## Calculated mean nearest-neighbour distance and density of states near the Fermi level of films with (110) faces

Here you find 9 films with (110) faces with their mean nearest-neighbour distance and density of states near the Fermi level, each calculated with PBE in GPAW.

```
crystal       crystal structure                    film  mean nearest-neighbour distance (Å)  DOS within 0.2 eV of the Fermi level (states/eV per atom)
CoNiSi4(110)           I4_1/amd                   7.6 Å                                 2.33                                                       0.40
Ta(110)                     bcc                  13.9 Å                                 2.82                                                       1.30
NaYInAg(110)               P4mm                   7.7 Å                                 3.11                                                       0.74
InAu(110)                P4/mmm                   5.3 Å                                 2.98                                                       0.41
TaMo(110)                     –  9 Å, Mo at the surface                                 2.66                                                       0.97
Ti3Mo4(110)                C2/m                   8.5 Å                                 2.56                                                       1.28
NbMo(110)                     –  9 Å, Nb at the surface                                 2.73                                                       0.74
MnCrTe2(110)             P4/mmm                  11.5 Å                                 2.81                                                       0.52
HfWTe8(110)                P422                   9.3 Å                                 2.82                                                       0.46
```

Ta(110) has the highest density of states near the Fermi level in the table, 1.30 states/eV per atom, and CoNiSi4(110) has the lowest, 0.40 states/eV per atom. The density of states near the Fermi level and the mean nearest-neighbour distance show no clear relation in this table.